**Films that contain germanium compared by band gap, electron affinity and ionisation energy**

We calculated the band gap, electron affinity and ionisation energy of 10 films that contain germanium with PBEsol, running the calculations in VASP 6.6.1. The table gathers the results. The structures used here were relaxed beforehand with LDA, another method.

| crystal | crystal structure | film | band gap (eV) | electron affinity (eV) | ionisation energy (eV) |
|---|---|---|---|---|---|
| Si2Ge3Sn(010) | Imm2 | 12.0 Å, H-capped | 0.50 | 3.612 | 4.1 |
| GeTe(100) | – | 12 Å, Ge at the surface | 0.35 | 3.795 | 4.1 |
| Si3Ge(11-20) | P3m1 | 9.6 Å, H-capped | 1.20 | 3.430 | 4.6 |
| Ge3Se2O4(101) | – | 7 Å, Se at the surface | 0.68 | 4.566 | 5.2 |
| Ge3S2O4(101) | – | 7 Å, S at the surface | 1.12 | 5.090 | 6.2 |
| Cs2GeCl6(111) | – | 11 Å, Cs at the surface | 2.27 | 4.229 | 6.5 |
| CsAgGeCl6(111) | – | 11 Å, Ag at the surface | 1.53 | 5.638 | 7.2 |
| GeO2(101) | – | 7 Å, O at the surface | 1.22 | 6.315 | 7.5 |
| CsLiGeCl6(111) | – | 11 Å, Li at the surface | 1.93 | 5.721 | 7.7 |
| SiGeO4(100) | Pmn2_1 | 5.5 Å | 3.03 | 4.986 | 8.0 |

A mean ionisation energy of 7.1 eV for the 3 crystals that contain chlorine stands against 5.7 eV for all the others. In this table, ionisation energy and band gap tend to move in the same direction, with a higher ionisation energy in most cases pairing with a larger band gap. Not every pair follows this rule. GeO2(101) has a higher ionisation energy than Cs2GeCl6(111) (7.5 eV against 6.5 eV), yet its band gap is smaller: 1.22 eV against 2.27 eV.